## Fermi velocities calculated for crystals that contain lead

We calculated the Fermi velocities of 11 crystals that contain lead with LAK, using VASP, and collect the results in the table below. All calculations were performed on structures that had previously been relaxed with PBEsol. The mean atomic mass is determined by the composition and is therefore not an outcome of the calculations.

```json
[
  {"crystal": "HgPbBi2", "structure": "P4/mmm", "mean Fermi velocity (×10⁵ m/s)": 9.9, "mean atomic mass (u)": 206},
  {"crystal": "Hg2Pb", "structure": "P6/mmm", "mean Fermi velocity (×10⁵ m/s)": 10.7, "mean atomic mass (u)": 203},
  {"crystal": "ZnPbBi2", "structure": "P4/mmm", "mean Fermi velocity (×10⁵ m/s)": 10.2, "mean atomic mass (u)": 173},
  {"crystal": "BaCdPb2", "structure": "Amm2", "mean Fermi velocity (×10⁵ m/s)": 6.2, "mean atomic mass (u)": 166},
  {"crystal": "SiPbBi2", "structure": "P3m1", "mean Fermi velocity (×10⁵ m/s)": 7.3, "mean atomic mass (u)": 163},
  {"crystal": "SrPb", "structure": "Cmcm", "mean Fermi velocity (×10⁵ m/s)": 4.6, "mean atomic mass (u)": 147},
  {"crystal": "ErZnPb", "structure": "half-Heusler", "mean Fermi velocity (×10⁵ m/s)": 1.9, "mean atomic mass (u)": 147},
  {"crystal": "YZnPb", "structure": "half-Heusler", "mean Fermi velocity (×10⁵ m/s)": 5.9, "mean atomic mass (u)": 120},
  {"crystal": "SiPbAs2", "structure": "P3m1", "mean Fermi velocity (×10⁵ m/s)": 6.8, "mean atomic mass (u)": 96},
  {"crystal": "FePbO2", "structure": "P4/mmm", "mean Fermi velocity (×10⁵ m/s)": 3.6, "mean atomic mass (u)": 74},
  {"crystal": "VPbN2", "structure": "R-3m", "mean Fermi velocity (×10⁵ m/s)": 4.9, "mean atomic mass (u)": 72}
]
```

Among the crystals considered, Hg2Pb has the highest Fermi velocity (10.7 ×10⁵ m/s), whereas ErZnPb has the lowest Fermi velocity (1.9 ×10⁵ m/s). In general, the mean atomic mass increases with the Fermi velocity, so that a higher Fermi velocity mostly goes along with a higher mean atomic mass.

This trend is not without exceptions. VPbN2 has a higher Fermi velocity than ErZnPb (4.9 ×10⁵ m/s against 1.9 ×10⁵ m/s), yet its mean atomic mass is lower (72 u against 147 u). Separating the 3 crystals that contain bismuth from the rest gives mean values of the Fermi velocity of 9.1 ×10⁵ m/s and 5.6 ×10⁵ m/s, respectively.